I used Quantum ESPRESSO with TPSS to calculate the net spin moment per atom and degree of spin polarisation near the Fermi level of the 13 crystals that contain iron in this table. The structures were relaxed beforehand with PBEsol, not with the method used here. I did not calculate the mean atomic mass. It is fixed by the formula of each crystal.

| crystal | net moment per atom (μB) | mean atomic mass (u) | degree of spin polarisation (%) |
|---|---|---|---|
| MnFe3N (Pm-3m) | 2.18 | 47.30 | 43.5 |
| FePt (P4/mmm) | 1.68 | 125.46 | 42.4 |
| Fe5Ni2Pt3 (P4/mmm) | 1.68 | 98.19 | 50.6 |
| FeNi (P4/mmm) | 1.65 | 57.27 | 48.6 |
| FeCu (P4/mmm) | 1.38 | 59.70 | 62.8 |
| Fe3PtB2 (Fmm2) | 1.17 | 64.04 | 30.6 |
| Fe3NiB2 (Fmm2) | 1.10 | 41.31 | 17.6 |
| FeSi (P6_3/mmc) | 0.83 | 41.97 | 53.0 |
| FeNiB (Ima2) | 0.82 | 41.78 | 43.2 |
| FeSi (rock salt) | 0.79 | 41.97 | 56.4 |
| Fe2O3 (R-3c) | 0.40 | 31.94 | 99.6 |
| FeNiB2 (Amm2) | 0.31 | 34.04 | 19.4 |
| FeCoB2 (Pmc2_1) | 0.28 | 34.10 | 58.7 |

MnFe3N has the largest net spin moment per atom in the table, 2.18 μB, and FeCoB2 has the smallest net spin moment per atom, 0.28 μB. On the whole, the mean atomic mass is higher where the net spin moment per atom is larger. MnFe3N and Fe3PtB2 go against this. MnFe3N has the larger net spin moment per atom of the two, 2.18 μB compared with 1.17 μB, but its mean atomic mass, 47.30 u, is lower than the 64.04 u of Fe3PtB2. For Fe5Ni2Pt3 I get a net spin moment per atom of 1.68 μB and for FeNi one of 1.65 μB, so nearly the same. Their mean atomic masses, 98.19 u and 57.27 u, are clearly apart.